The formation energy, mean nearest-neighbour distance and density shown for these 9 crystals that contain selenium come from vdW-DF-C09 calculations run in SIESTA 5.4.2.

| crystal | formation energy (eV/atom) | mean nearest-neighbour distance (Å) | density (g/cm³) |
|---|---|---|---|
| BiSe (rock salt) | -0.1956 | 3.068 | 8.28 |
| InSb3Te5Se (Pm) | -0.2000 | 2.990 | 6.39 |
| InSbTe2Se (R3m) | -0.2719 | 2.945 | 6.36 |
| GeSb2Se4 (R-3m) | -0.0904 | 2.801 | 6.10 |
| BiSe (P2_1/c) | -0.2068 | 2.799 | 7.92 |
| Cd3Sn5Se8 (Fmm2) | -0.3104 | 2.794 | 6.08 |
| In2TeSe (R3m) | -0.3789 | 2.764 | 5.59 |
| In2Se3 (R-3m) | -0.5313 | 2.733 | 6.15 |
| ZrHf2SnSe8 (P2/m) | -1.1197 | 2.688 | 6.64 |

As a rule, the mean nearest-neighbour distance is larger where the formation energy is higher, with some exceptions. GeSb2Se4 runs against this: its formation energy is higher than that of InSb3Te5Se (-0.0904 eV/atom against -0.2000 eV/atom), yet its mean nearest-neighbour distance is smaller (2.801 Å against 2.990 Å).